Crystals of space group P3m1 that contain selenium: computed density, shear modulus and elastic constant C11

In the following table, 15 crystals of space group P3m1 that contain selenium are compared by their density, shear modulus and elastic constant C11, each value calculated with Stillinger-Weber in LAMMPS.

| crystal | density (g/cm³) | shear modulus (GPa) | C11 (GPa) |
|---|---|---|---|
| Zn8TeSe3S4 | 4.747 | 33.8 | 148.91 |
| Cd6SeS5 | 4.999 | 39.6 | 114.57 |
| Cd8Te4SeS3 | 5.570 | 25.7 | 81.18 |
| Zn3CdTe3Se | 5.688 | 22.0 | 81.56 |
| Cd8Te3Se4S | 5.727 | 26.3 | 84.24 |
| Zn5HgSe6 | 5.870 | 25.7 | 102.95 |
| Zn5HgTeSe5 | 5.905 | 28.7 | 124.44 |
| Cd4Hg2SeS5 | 5.941 | 33.3 | 109.82 |
| Cd5HgTe4Se2 | 6.218 | 21.1 | 75.52 |
| Zn2Hg2Te2SeS | 6.807 | 21.8 | 85.56 |
| Zn3Hg3Te4Se2 | 7.080 | 16.2 | 68.33 |
| Hg4TeSe2S | 8.135 | 17.2 | 72.56 |
| Hg3Te2Se | 8.153 | 15.5 | 67.94 |
| Hg6Te2Se3S | 8.156 | 16.7 | 70.48 |
| Hg3TeSe2 | 8.209 | 16.5 | 69.68 |

Where the density is higher, the shear modulus is mostly lower. Compared with Zn3CdTe3Se, Cd4Hg2SeS5 has the higher density (5.941 g/cm³ against 5.688 g/cm³). Even so, its shear modulus is higher: 33.3 GPa against 22.0 GPa. Hg3TeSe2 has the highest density in the table, 8.209 g/cm³, and Zn8TeSe3S4 the lowest density, 4.747 g/cm³. A mean density of 7.047 g/cm³ is found for the 10 crystals that contain mercury, compared with 5.346 g/cm³ for the others.